The table lists the calculated net spin moment per atom and surface energy of 9 films with (010) faces, obtained with r2SCAN in VASP 6.6.1.

| crystal | crystal structure | film | net moment per atom (μB) | surface energy (J/m²) |
|---|---|---|---|---|
| HfVO4(010) | Cmmm | 13.2 Å | 0.2 | 0.877 |
| LiCoF4(010) | P2_1/c | 4.8 Å | 0.7 | 0.534 |
| CrIn2TeO8(010) | Cmmm | 10.3 Å | 0.2 | 0.714 |
| V2Mn2O7(010) | C2/m | 8.5 Å | 0.9 | 0.764 |
| Na2CuF4(010) | P2_1/c | 9.2 Å | 0.1 | 0.568 |
| Nb2CrCN2(010) | Imm2 | 4.3 Å | 0.5 | 1.316 |
| InMoO4(010) | Cmmm | 10.2 Å | 0.2 | 0.825 |
| BaNiF4(010) | Cmc2_1 | 21.6 Å | 0.3 | 0.362 |
| TiRuO4(010) | Cmmm | 9.9 Å | 0.3 | 0.770 |

In this set, the surface energy does not follow the net spin moment per atom in any clear way.